# Point defects in crystals that contain caesium and their distance to the site's neighbours and gap between filled and empty levels

The following table collects calculated values of the distance to the site's neighbours and gap between filled and empty levels for 10 point defects in crystals that contain caesium. Each value was obtained with PBE, as implemented in the unnamed code.

| crystal | crystal structure | defect | mean distance to neighbours (Å) | gap between filled and empty levels (eV) |
|---|---|---|---|---|
| Cs2YAgF6 | Fm-3m | Au-doped, cell of 40 atoms | 2.529 | 1.95 |
| Cs2BrCl | R-3m | S-doped, cell of 28 atoms | 3.633 | 0.00 |
| Cs2PtCl6 | Fm-3m | S-doped, cell of 36 atoms | 2.282 | 0.00 |
| Cs2Rb2BrCl3 | Pmm2 | 16.7% Te, +0.8% biaxial strain in the (100) plane | 3.958 | 0.00 |
| Cs3TeF | Pm-3m | As-doped, cell of 35 atoms | 4.164 | 0.18 |
| CsCaCl3 | Cmmm | 25% Y, −1.5% biaxial strain in the (110) plane | 2.708 | 0.00 |
| Cs2SnI6 | Fm-3m | Cl-doped, cell of 36 atoms | 2.503 | 0.29 |
| CsFeS2 | Immm | P-doped, cell of 32 atoms | 2.135 | 0.00 |
| CsKPtBr3Cl3 | R3m | Na-doped, cell of 36 atoms | 3.820 | 1.58 |
| Cs2MnTe2 | C2/c | Cu-doped, cell of 30 atoms | 2.699 | 0.00 |

The distance to the site's neighbours and the gap between filled and empty levels appear to vary independently of each other within this set. The distance to the site's neighbours ranges from 2.135 Å for P-doped CsFeS2 to 4.164 Å for As-doped Cs3TeF.